# Computed values of maximum atomic spin moment and gap between filled and empty levels for point defects in crystals that contain fluorine

Calculations with LDA in CP2K 2026.2 yield the maximum atomic spin moment and gap between filled and empty levels of 10 point defects in crystals that contain fluorine, which the table collects. The structures entering these calculations are those obtained earlier by relaxation with PBE.

| crystal | crystal structure | defect | max. spin moment of an atom (μB) | gap between filled and empty levels (eV) |
|---|---|---|---|---|
| RbMnF3 | cubic perovskite | Mn vacancy, cell of 29 atoms | 4.8 | 0.000 |
| Ca2NF | R-3m | N vacancy, cell of 27 atoms | 0.2 | 0.123 |
| InHF2 | P4/mmm | 6.25% O | 0.9 | 0.000 |
| ZrZnF6 | Fm-3m | F interstitial, cell of 33 atoms | 0.5 | 0.606 |
| RbBiF6 | R-3 | F interstitial, +2% biaxial strain in the (0001) plane, cell of 25 atoms | 0.5 | 1.011 |
| GaF3 | R-3c | V-doped, cell of 32 atoms | 2.0 | 0.091 |
| AlF3 | Cmcm | Si-doped, cell of 24 atoms | 0.7 | 0.000 |
| NaBiBr2F2 | P4mm | Br-on-Na antisite, +2% biaxial strain in the (001) plane, cell of 24 atoms | 1.0 | 0.290 |
| InOF | Fddd | Zn-doped, cell of 24 atoms | 0.2 | 0.000 |
| PbClF | P6_3/mmc | 12.5% O | 0.9 | 0.162 |

In this table, the maximum atomic spin moment and the gap between filled and empty levels are not related in any clear way.